Computed layer spacing, ionisation energy and electron affinity across sheets that contain sulfur

Below are 14 sheets that contain sulfur with their layer spacing, ionisation energy and electron affinity, as calculated in VASP with r2SCAN+D3(BJ).

```
crystal,form,layer spacing (Å),ionisation energy (eV),electron affinity (eV)
ZrS2,4 layers,5.854,6.680,5.336
MnS2,2 layers,5.921,5.892,5.324
Zr2Hf3S10,2 layers,5.883,6.712,5.239
Bi2S3,"parallel, S over a deeper S",9.376,6.362,5.227
SnS2,"parallel, S over S",6.683,7.076,5.193
Pd3P2S8,2 layers,7.304,6.611,4.732
InS,3 layers,8.186,6.223,4.559
Cu2WS4,4 layers,5.063,5.880,4.182
WMoSe2S2,3 layers,6.425,5.266,4.124
MoSeS,2 layers,6.434,5.438,4.106
WS2,4 layers,6.212,5.286,4.007
SiS2,4 layers,5.540,5.852,3.898
Ga2NiS4,2 layers,11.991,4.849,3.731
InSbS,2 layers,5.656,5.449,3.649
```

SnS2 comes out with the highest ionisation energy, at 7.076 eV, while Ga2NiS4 has the lowest ionisation energy, at 4.849 eV. On the whole, the ionisation energy and the electron affinity go up together: a higher ionisation energy tends to come with a larger electron affinity. SnS2 and MnS2 do not follow this. The ionisation energy of SnS2 is higher (7.076 eV versus 5.892 eV), but its electron affinity of 5.193 eV is smaller than the 5.324 eV of MnS2.